This table gathers 13 crystals of space group I4/mmm and gives the density and Poisson's ratio of each, as PBEsol predicts them in VASP 6.6.1.

| crystal | density (g/cm³) | Poisson's ratio |
|---|---|---|
| GaAu2 | 15.43 | 0.466 |
| InCuAu2 | 14.33 | 0.433 |
| PtBi2 | 13.94 | 0.373 |
| Ti2Ta3 | 12.42 | 0.414 |
| SnPb4Se2S3 | 7.55 | 0.273 |
| Sc2AlIn5 | 6.77 | 0.293 |
| FeSiGe | 6.62 | 0.228 |
| Sc2InN3 | 5.84 | 0.229 |
| Cs2HgF4 | 5.82 | 0.356 |
| Sr5CaBi2N2 | 5.69 | 0.174 |
| Sc2GaN3 | 5.21 | 0.220 |
| Cs2Cd2I5Br | 5.05 | 0.306 |
| BaBe2P2 | 4.14 | 0.212 |

Where the density is higher, the Poisson's ratio tends to be higher too. With a density of 6.62 g/cm³, FeSiGe outranks Cs2Cd2I5Br at 5.05 g/cm³. Its Poisson's ratio, however, comes out lower: 0.228 for FeSiGe against 0.306 for Cs2Cd2I5Br. Similar densities do not guarantee similar Poisson's ratios. Sc2InN3 has 5.84 g/cm³ and 0.229, while Cs2HgF4 has 5.82 g/cm³ and 0.356.